The table below lists mean nearest-neighbour distance and density of states near the Fermi level for 7 crystals that contain sulfur, all calculated with PBE in Quantum ESPRESSO 7.5.

| crystal | structure | mean nearest-neighbour distance (Å) | DOS within 0.2 eV of the Fermi level (states/eV per atom) |
|---|---|---|---|
| CuBiS2 | P4/mmm | 2.70 | 0.3 |
| LaVSO2 | P4/mmm | 2.22 | 0.6 |
| CdCuS2 | R3m | 2.36 | 0.6 |
| LaTiSO2 | P4/mmm | 2.25 | 0.4 |
| Hf3P2S3 | P-62m | 2.57 | 0.1 |
| ZnSn3S4 | R-3m | 2.81 | 0.0 |
| ZnPb2TeS2 | I4mm | 2.74 | 0.2 |

As a rule, crystals with a higher density of states near the Fermi level here have a smaller mean nearest-neighbour distance, though not every pair follows it. Look at CuBiS2 and Hf3P2S3 to see that the rule is not strict: CuBiS2 has a higher density of states near the Fermi level (0.3 states/eV per atom against 0.1 states/eV per atom), but a larger mean nearest-neighbour distance (2.70 Å against 2.57 Å).